For 19 indium-doped crystals that contain tellurium, the change in volume per atom and distance to the site's neighbours were calculated at the rVV10 level using the unnamed code. The results are collected in the following table.

```
crystal	crystal structure	defect	change in volume (%)	mean distance to neighbours (Å)
HgSnTeSe	Pm	In-doped, −1.6% biaxial strain in the (100) plane, cell of 32 atoms	0.0	3.059
WMoTe2S2	P3m1	In-doped, cell of 24 atoms	3.0	2.798
GeSb2Te4	R3m	In-doped, cell of 28 atoms	-0.7	3.125
GeBi2Sb2Te7	P3m1	In-doped, cell of 36 atoms	-0.2	3.120
GaGe2SbTe5	P3m1	In-doped, cell of 36 atoms	-0.3	3.099
W3MoTeSe7	Cm	In-doped, cell of 24 atoms	3.6	2.800
SnBiSbTe4	C2/m	In-doped, cell of 42 atoms	-0.5	3.216
GeBi2Te4	R-3m	In-doped, cell of 28 atoms	-1.1	3.123
Ge3Bi2Te6	Cm	In-doped, cell of 33 atoms	0.8	3.025
ScGe2SbTe5	P3m1	In-doped, cell of 36 atoms	0.8	3.140
SnSb2Te2Se2	R3m	In-doped, cell of 28 atoms	-0.9	2.816
Sc2Ge2Te5	P-3m1	In-doped, cell of 36 atoms	0.7	3.127
As2Te3	R-3m	In-doped, cell of 35 atoms	0.0	2.892
ZrSnTe4	P-3m1	In-doped, cell of 24 atoms	-0.4	2.992
ZrMo3Te8	Pm	In-doped, cell of 24 atoms	4.1	3.097
Ge2Sb2Te5	P-3m1	In-doped, cell of 36 atoms	0.5	3.134
CdSnTeSe	R3m	In-doped, cell of 28 atoms	-0.3	3.137
Pb2Bi2Te5	P-3m1	In-doped, cell of 36 atoms	-0.6	2.948
WMoTe4	C2/m	In-doped, cell of 24 atoms	3.9	3.001
```

The change in volume per atom and the distance to the site's neighbours show no clear relation in this table. The change in volume per atom ranges from −1.1 % for In-doped GeBi2Te4 to 4.1 % for In-doped ZrMo3Te8. Of the crystals in the table, 4 contain molybdenum. Their mean change in volume per atom is 3.6 %, against −0.1 % for the others.